Here 12 crystals of space group P3m1 are set side by side by their volume per atom, bulk modulus and Poisson's ratio. Every value was computed with PET-OMat-S using UPET.

```
crystal    volume per atom (Å³)  bulk modulus (GPa)  Poisson's ratio
Hg3Te2S                  33.554                  36           0.3403
GaInSb2                  33.356                  39           0.2731
Cd7HgSe8                 30.017                  44           0.3423
In2BSb2As                27.814                  48           0.3045
Zn3TeSeS                 24.382                  53           0.2901
AlIn2As3                 27.500                  53           0.2701
Ga5InAs6                 24.793                  56           0.2475
Ga6SbP5                  22.235                  66           0.2456
InAg2Au                  19.617                  68           0.4032
GaAlN2                   11.187                 180           0.2315
NiPd2WSi2                13.706                 181           0.4390
FeCoNi9Pt                11.341                 189           0.2929
```

No consistent relation between the volume per atom and the Poisson's ratio emerges from these values. Averaged over the 4 crystals that contain gallium, the Poisson's ratio comes to 0.2494. The remaining crystals average 0.3353. GaAlN2 has the lowest Poisson's ratio in the table (0.2315), and NiPd2WSi2 the highest (0.4390).